In the following table I have gathered the change in volume per atom and distance to the site's neighbours of 7 molybdenum-doped crystals that contain nitrogen, which were obtained from SevenNet-l3i5 calculations carried out in SevenNet.

```json
[
  {"crystal": "ZrHfN2", "crystal structure": "P-3m1", "defect": "Mo-doped, cell of 32 atoms", "change in volume (%)": -0.5, "mean distance to neighbours (Å)": 2.29},
  {"crystal": "TaNb2CN2", "crystal structure": "P-6m2", "defect": "Mo-doped, cell of 24 atoms", "change in volume (%)": -0.5, "mean distance to neighbours (Å)": 2.28},
  {"crystal": "ZrTiCN", "crystal structure": "P4/mmm", "defect": "Mo-doped, cell of 32 atoms", "change in volume (%)": -0.2, "mean distance to neighbours (Å)": 2.26},
  {"crystal": "ZrHfTiN3", "crystal structure": "P3m1", "defect": "Mo-doped, +3% biaxial strain in the (0001) plane, cell of 24 atoms", "change in volume (%)": 0.1, "mean distance to neighbours (Å)": 2.24},
  {"crystal": "HfNbCN", "crystal structure": "R3m", "defect": "Mo-doped, cell of 28 atoms", "change in volume (%)": -0.1, "mean distance to neighbours (Å)": 2.23},
  {"crystal": "HfTi3C2N2", "crystal structure": "P4/mmm", "defect": "Mo-doped, cell of 32 atoms", "change in volume (%)": 0.0, "mean distance to neighbours (Å)": 2.21},
  {"crystal": "HfTi2NbN4", "crystal structure": "P3m1", "defect": "Mo-doped, cell of 32 atoms", "change in volume (%)": 0.3, "mean distance to neighbours (Å)": 2.18}
]
```

The distance to the site's neighbours and the change in volume per atom appear to be inversely linked, since a larger distance to the site's neighbours generally comes with a smaller change in volume per atom in this set. An example that breaks the trend is Mo-doped ZrHfTiN3, whose distance to the site's neighbours of 2.24 Å is larger than the 2.23 Å of Mo-doped HfNbCN, but whose change in volume per atom of 0.1 % is larger than the -0.1 % of Mo-doped HfNbCN.